Computed change in volume per atom, distance to the site's neighbours and maximum gap near the Fermi level across gallium-doped crystals that contain selenium

We report the change in volume per atom, distance to the site's neighbours and maximum gap near the Fermi level of 7 gallium-doped crystals that contain selenium, calculated at the r2SCAN+D3(BJ) level with the unnamed code.

| crystal | crystal structure | defect | change in volume (%) | mean distance to neighbours (Å) | max. gap near the Fermi level (eV) |
|---|---|---|---|---|---|
| HfSn3SeS7 | R3m | Ga-doped, cell of 48 atoms | -1.059 | 2.5111 | 0.875 |
| InSe | R3m | Ga-doped, cell of 28 atoms | -0.120 | 2.6129 | 0.743 |
| Bi2Se3 | R-3m | Ga-doped, cell of 35 atoms | -0.057 | 3.1038 | 0.967 |
| ZnCu2SiSe4 | Pmn2_1 | Ga-doped, cell of 32 atoms | 0.687 | 2.3946 | 1.029 |
| ZnIn2Se4 | I-4 | Ga-doped, +0.75% biaxial strain in the (001) plane, cell of 35 atoms | 0.882 | 2.4493 | 1.412 |
| Zn4BeTe2Se3 | Imm2 | Ga-doped, cell of 30 atoms | 1.316 | 2.6353 | 1.311 |
| MoSe2 | P6_3/mmc | Ga-doped, cell of 24 atoms | 2.021 | 2.5668 | 0.532 |

At the two ends of the distance to the site's neighbours range sit Ga-doped Bi2Se3, with 3.1038 Å, and Ga-doped ZnCu2SiSe4, with 2.3946 Å. Across these crystals, the distance to the site's neighbours gives little guide to the maximum gap near the Fermi level.

With almost equal distances to the site's neighbours of 2.6129 Å and 2.6353 Å, Ga-doped InSe and Ga-doped Zn4BeTe2Se3 still differ clearly in maximum gap near the Fermi level: 0.743 eV against 1.311 eV. The mean distance to the site's neighbours comes to 2.4931 Å across the 3 crystals that contain zinc, and to 2.6986 Å across the others.